Computed mean nearest-neighbour distance and ionisation energy of films that contain oxygen

The table lists mean nearest-neighbour distance and ionisation energy for 7 films that contain oxygen. All values were calculated with PBEsol in VASP.

```
crystal         crystal structure                    film  mean nearest-neighbour distance (Å)  ionisation energy (eV)
SrSnO2(010)                P2_1/m                   6.6 Å                                2.134                   3.959
MgO(110)                rock salt                   4.5 Å                                2.058                   4.475
Mg3Zn2O5(100)                C2/m                  17.3 Å                                2.039                   4.181
MgZn3O4(11-20)                R3m                   8.1 Å                                1.918                   5.751
AlGaO3(10-11)                 R-3                  16.1 Å                                1.849                   7.071
AlInSi2O7(001)                  –  9 Å, In at the surface                                1.670                   5.021
LiCoPO4(100)                  I-4                   9.5 Å                                1.646                   5.662
```

The mean nearest-neighbour distance ranges from 1.646 Å for LiCoPO4(100) to 2.134 Å for SrSnO2(010). Where the ionisation energy is higher, the mean nearest-neighbour distance is usually smaller. One exception involves MgZn3O4(11-20) and AlInSi2O7(001). Of the two, MgZn3O4(11-20) has the higher ionisation energy, 5.751 eV to 5.021 eV. Its mean nearest-neighbour distance, at 1.918 Å, is larger than the 1.670 Å of AlInSi2O7(001).